**Computed ionisation energy, band gap and electron affinity of films that contain silicon**

Each row is one of 7 films that contain silicon. The columns hold the ionisation energy, band gap and electron affinity. We calculated them in GPAW with PBEsol. The crystal structures were relaxed beforehand with a different method, r2SCAN.

```
crystal      crystal structure              film  ionisation energy (eV)  band gap (eV)  electron affinity (eV)
SiO2(0001)              P3_221             5.5 Å                    8.02            3.8                    4.26
SiGeO4(010)                 Pc             7.1 Å                    7.61            3.3                    4.27
MgSiO3(001)               C2/c             4.9 Å                    5.71            3.3                    2.42
Si2N2O(010)             Cmc2_1            11.1 Å                    6.36            3.3                    3.10
SiC(10-10)              P6_3mc   8.0 Å, H-capped                    4.89            2.7                    2.17
Si2Sn(100)               I-4m2   4.1 Å, H-capped                    4.72            1.4                    3.33
Si5Sn(010)                Imm2  17.8 Å, H-capped                    4.14            0.5                    3.63
```

Compare the ionisation energy with the band gap. On the whole, a higher ionisation energy comes with a larger band gap. Of all crystals here, SiO2(0001) has the largest band gap: 3.8 eV. Si5Sn(010) has the smallest band gap: 0.5 eV.